Here we look at 7 point defects in crystals that contain tungsten. For each one, r2SCAN+rVV10 calculations in the unnamed code gave the substitution energy, density of states near the Fermi level, change in volume per atom and distance to the site's neighbours shown in the table.

| crystal | crystal structure | defect | substitution energy (eV) | DOS within 0.4 eV of the Fermi level (states/eV per atom) | change in volume (%) | mean distance to neighbours (Å) |
|---|---|---|---|---|---|---|
| NbW3Se8 | P-6m2 | As-doped, cell of 36 atoms | 1.582 | 0.33 | -0.37 | 2.5313 |
| WB2 | P6_3/mmc | Mn-doped, cell of 48 atoms | 0.682 | 0.26 | -0.91 | 2.2969 |
| Nb4WMo3 | P4/mmm | Ta-doped, cell of 32 atoms | 0.289 | 0.73 | 0.42 | 2.8121 |
| Rh3W | P6_3/mmc | Mo-doped, cell of 24 atoms | 0.074 | 0.69 | -0.05 | 2.7009 |
| Nb2W | P-3m1 | Ta-doped, +1% biaxial strain in the (0001) plane, cell of 27 atoms | 0.050 | 0.90 | 0.31 | 2.8477 |
| W2C | P-31m | Mo-doped, cell of 27 atoms | -0.240 | 0.53 | -0.01 | 2.1112 |
| Co3W | P6_3/mmc | Nb-doped, cell of 24 atoms | -0.592 | 0.59 | 0.25 | 2.5501 |

Crystals with a larger distance to the site's neighbours mostly have a higher density of states near the Fermi level as well. One pair that goes against it is As-doped NbW3Se8 (distance to the site's neighbours 2.5313 Å, density of states near the Fermi level 0.33 states/eV per atom) and Mo-doped W2C (distance to the site's neighbours 2.1112 Å, density of states near the Fermi level 0.53 states/eV per atom). As-doped NbW3Se8 has the larger distance to the site's neighbours, yet its density of states near the Fermi level is lower.

Each defect is neutral, and any atom added or removed comes from or goes to the pure element.